# Band gap and mean nearest-neighbour distance in crystals of three elements

For this comparison I took 9 crystals of three elements and calculated their band gap and mean nearest-neighbour distance with rev-vdW-DF2, using VASP 6.6.1.

```
crystal   structure  band gap (eV)  mean nearest-neighbour distance (Å)
Li2Mn3F8       R-3m          1.935                               2.0118
ZnSnO2       P2_1/m          1.121                               2.0461
Ga2NiS4        C2/m          0.000                               2.2852
TiMoCl4        P2/m          0.000                               2.4702
Ge2Pb5C3       P3m1          0.000                               2.4860
NbCoSe4       P-6m2          0.000                               2.4965
Sn3Se2S4       P3m1          0.711                               2.6353
WMo3Te8        Imm2          0.731                               2.7320
La2GeI2        R-3m          0.362                               3.1602
```

Here the band gap and the mean nearest-neighbour distance appear to go their own ways.